Take 17 crystals that contain gallium. Their density and volume per atom, as listed below, were obtained from LDA calculations in VASP 6.6.1. The mean atomic mass is not a calculated result. It follows directly from the formula. Whether all of these crystals can be made is a separate question. Calculations like these do not answer it. Some of the crystals exist only on paper.

| crystal | density (g/cm³) | volume per atom (Å³) | mean atomic mass (u) |
|---|---|---|---|
| NbGaO4 (P-4m2) | 6.3 | 9.893 | 38 |
| GdGa3O6 (R3) | 7.4 | 10.445 | 46 |
| GaCo (CsCl type) | 9.6 | 11.122 | 64 |
| Ga2O3 (Cc) | 4.8 | 12.980 | 37 |
| Nb3Al2GaN8 (Pm) | 4.4 | 13.770 | 37 |
| TaGa3 (I4/mmm) | 10.8 | 15.001 | 98 |
| Zr2Ga (I4/mcm) | 7.3 | 19.207 | 84 |
| AlGa2P3 (Imm2) | 3.6 | 19.818 | 43 |
| Ga2S3 (Imm2) | 3.8 | 20.370 | 47 |
| SrGaSnH (P3m1) | 5.6 | 20.581 | 69 |
| MgGa5P4 (R3m) | 3.9 | 20.957 | 50 |
| La2GaAg4Sn (R-3m) | 8.8 | 21.116 | 112 |
| GaAgSeS (I2_12_12_1) | 5.5 | 21.831 | 72 |
| GaIn3 (Fm-3m) | 7.4 | 23.114 | 104 |
| AlGaIn2Sb3As (Pm) | 5.4 | 29.355 | 96 |
| GaIn3Te2Se2 (P3m1) | 5.8 | 29.715 | 103 |
| AlGaInSb3 (P3m1) | 5.3 | 30.063 | 96 |

- In the table, AlGaInSb3 has the largest volume per atom. That value is 30.063 Å³. At the other end sits NbGaO4, with 9.893 Å³.
- Put the volume per atom next to the mean atomic mass. Where the volume per atom is larger, the mean atomic mass is mostly higher as well.
- Compare MgGa5P4 with TaGa3. The volume per atom is 20.957 Å³ for MgGa5P4 and 15.001 Å³ for TaGa3. The mean atomic mass is 50 u for MgGa5P4 and 98 u for TaGa3. So here the trend breaks, since the mean atomic mass of MgGa5P4 is lower.
- Group the crystals. The 4 that contain indium have a mean volume per atom of 28.062 Å³. The remaining ones have a mean of 16.699 Å³.
- Compare MgGa5P4 and La2GaAg4Sn. Their volume per atom is nearly the same, 20.957 Å³ and 21.116 Å³. Their mean atomic mass is clearly different, 50 u and 112 u.